**Computed electron affinity, ionisation energy and band gap of films that contain gallium**

Using RPBE+D3 in GPAW 26.7.0, we computed the electron affinity, ionisation energy and band gap of 6 films that contain gallium. The table summarizes these results. We used structures relaxed previously with PBEsol.

| crystal | crystal structure | film | electron affinity (eV) | ionisation energy (eV) | band gap (eV) |
|---|---|---|---|---|---|
| GaInSbN(11-20) | P3m1 | 3.9 Å | 3.08 | 4.65 | 1.575 |
| GaP(11-20) | wurtzite | 15.3 Å | 3.74 | 5.25 | 1.510 |
| GaIn2Sb3(11-20) | P3m1 | 6.8 Å | 4.17 | 4.35 | 0.174 |
| GaInAsN(11-20) | P3m1 | 7.5 Å | 4.31 | 4.97 | 0.665 |
| Ga2O3(0001) | R-3c | 6.7 Å | 3.98 | 7.19 | 3.212 |
| GaAlAs2(11-20) | R3m | 6.0 Å | 4.70 | 4.99 | 0.286 |

Among these crystals, the band gap is largest for Ga2O3(0001) (3.212 eV). It is smallest for GaIn2Sb3(11-20) (0.174 eV). Crystals with a larger electron affinity tend to have a smaller band gap. The trend is not strict. GaInAsN(11-20) and GaIn2Sb3(11-20) run against this trend. GaInAsN(11-20) has the larger electron affinity (4.31 eV against 4.17 eV). Yet its band gap is larger (0.665 eV against 0.174 eV).